My calculations with PBE in CP2K 2026.2 gave the maximum gap near the Fermi level and maximum atomic spin moment of the 8 point defects in crystals that contain oxygen shown in the table.

```
crystal    crystal structure                                           defect  max. gap near the Fermi level (eV)  max. spin moment of an atom (μB)
GeO2                P4_2/mnm                        N-doped, cell of 24 atoms                                 0.9                              0.96
Ba2ZrTiO6               P4mm                                          16.7% N                                 1.0                              0.87
NaMnO2                  C2/m                       Pt-doped, cell of 32 atoms                                 1.2                              3.79
SrHfO3                I4/mcm                        V-doped, cell of 40 atoms                                 1.9                              1.06
Al2O3                    R3m  4.76% N, −2% biaxial strain in the (0001) plane                                 2.1                              0.86
Zr3HfO8                I-42m                 F interstitial, cell of 25 atoms                                 2.4                              0.53
Si2N2O                Cmc2_1                                           25% Bi                                 2.8                              0.27
YTaO4                   P2/c               Y-on-Ta antisite, cell of 24 atoms                                 3.6                              0.59
```

There is a rough trend in the table. The crystals with a larger maximum atomic spin moment usually have a smaller maximum gap near the Fermi level. An example that breaks the pattern is Pt-doped NaMnO2 compared with N-doped GeO2. Its maximum atomic spin moment (3.79 μB) is larger than that of N-doped GeO2 (0.96 μB), and still its maximum gap near the Fermi level (1.2 eV) is larger than the 0.9 eV of N-doped GeO2.

V-doped SrHfO3 and Ba2ZrTiO6 with 16.7% N also do not follow the pattern. With 1.06 μB, V-doped SrHfO3 has the larger maximum atomic spin moment of the two (Ba2ZrTiO6 with 16.7% N has 0.87 μB), but its maximum gap near the Fermi level is larger: 1.9 eV for V-doped SrHfO3 and 1.0 eV for Ba2ZrTiO6 with 16.7% N. Ba2ZrTiO6 with 16.7% N and Al2O3 with 4.76% N have nearly the same maximum atomic spin moment (0.87 μB and 0.86 μB), but their maximum gaps near the Fermi level are clearly different, at 1.0 eV and 2.1 eV.